This table reports calculated work function and density of states near the Fermi level for 14 films with (010) faces. The calculations used LDA in SIESTA 5.4.2. The calculations used structures previously relaxed with PBE.

| crystal | crystal structure | film | work function (eV) | DOS within 0.2 eV of the Fermi level (states/eV per atom) |
|---|---|---|---|---|
| HfTiGe2(010) | Amm2 | 7.7 Å | 3.9 | 0.8 |
| NbSn2(010) | Fddd | 7.4 Å | 4.2 | 0.7 |
| Ta2NbCN2(010) | Amm2 | 18.5 Å | 4.5 | 0.4 |
| TiTaO4(010) | Cmmm | 13.6 Å | 4.7 | 0.5 |
| TaWO4(010) | Cmmm | 10.7 Å | 4.9 | 0.5 |
| Fe2CoNi(010) | Cm | 3.8 Å | 4.3 | 1.3 |
| Ta3Nb2W5(010) | – | 12 Å, Nb at the surface | 4.4 | 0.8 |
| Ta2AsP(010) | Imm2 | 6.8 Å | 4.8 | 0.5 |
| VBiN2F2(010) | Cmmm | 15.1 Å | 5.0 | 0.6 |
| TaWMo2(010) | Cmm2 | 6.8 Å | 4.6 | 1.0 |
| NiPtGe2(010) | P2_1/m | 7.3 Å | 4.8 | 0.5 |
| HfNbO4(010) | Pmmn | 5.4 Å | 3.7 | 0.3 |
| TaWMo(010) | Fmm2 | 11.5 Å | 4.5 | 0.7 |
| CoWP(010) | Pnma | 7.5 Å | 4.9 | 1.0 |

Sorting the crystals by density of states near the Fermi level does not produce any clear ordering in work function. With 5.0 eV, VBiN2F2(010) shows the largest work function of the crystals listed, whereas HfNbO4(010) shows the smallest work function, 3.7 eV.